## Table of volume per atom and minimum direct gap for crystals that contain sulfur

We ran PBE calculations in VASP 6.6.1 on 7 crystals that contain sulfur, and the table shows the resulting volume per atom and minimum direct gap.

```
crystal  structure  volume per atom (Å³)  minimum direct gap (eV)
VCu3S4       P-43m                  20.1                     1.33
MgZn5S6       P3m1                  20.7                     2.11
Zn7HgS8       P3m1                  21.0                     1.54
MoSBr        F-43m                  21.2                     0.78
GaInS3        C2/m                  22.6                     0.67
SiGe3S8         C2                  24.6                     2.04
MgCd3S4       Amm2                  25.3                     1.46
```

The largest minimum direct gap in the table belongs to MgZn5S6 (2.11 eV), and the smallest to GaInS3 (0.67 eV). The minimum direct gap does not follow the volume per atom in any recognisable pattern across this set. Although the volume per atom of Zn7HgS8 (21.0 Å³) is almost equal to that of MoSBr (21.2 Å³), the two crystals differ markedly in minimum direct gap: 1.54 eV against 0.78 eV.

Measured volumes are usually slightly smaller than those from PBE, so the calculated densities tend to be slightly too low.